**Mean nearest-neighbour distance and maximum zone-centre phonon frequency without LO shift of crystals that contain gallium: calculated values**

The table lists the calculated mean nearest-neighbour distance and maximum zone-centre phonon frequency without LO shift of 12 crystals that contain gallium. All values were obtained with PBEsol+D3 in SIESTA.

| crystal | structure | mean nearest-neighbour distance (Å) | max. phonon at Γ, no LO shift (cm⁻¹) |
|---|---|---|---|
| GaIn3Bi2As2 | P-4m2 | 2.69 | 207.80 |
| GaInSb2 | P3m1 | 2.70 | 213.34 |
| GaInAs2 | P3m1 | 2.51 | 252.90 |
| Ga2TeSe | R3m | 2.50 | 302.71 |
| MgGaInSe4 | R3m | 2.53 | 322.38 |
| Ga2SeS | R3m | 2.40 | 342.27 |
| Ga3As2P | I-4m2 | 2.41 | 355.88 |
| Ga3AlAs4 | I-42m | 2.46 | 365.78 |
| Ga3As2N | I-4m2 | 2.25 | 442.38 |
| GaInN2 | P3m1 | 2.00 | 666.99 |
| AlGaIn2O6 | P-6m2 | 1.97 | 734.93 |
| AlGaCu2O4 | P-3m1 | 1.87 | 788.77 |

The maximum zone-centre phonon frequency without LO shift and the mean nearest-neighbour distance tend to move in opposite directions: where the maximum zone-centre phonon frequency without LO shift is higher, the mean nearest-neighbour distance is mostly smaller. Compared with Ga2SeS, Ga3AlAs4 has a higher maximum zone-centre phonon frequency without LO shift (365.78 cm⁻¹ against 342.27 cm⁻¹) but a mean nearest-neighbour distance that is larger (2.46 Å against 2.40 Å). This pair runs against the tendency. Of all entries, GaInSb2 has the largest mean nearest-neighbour distance (2.70 Å) and AlGaCu2O4 the smallest mean nearest-neighbour distance (1.87 Å).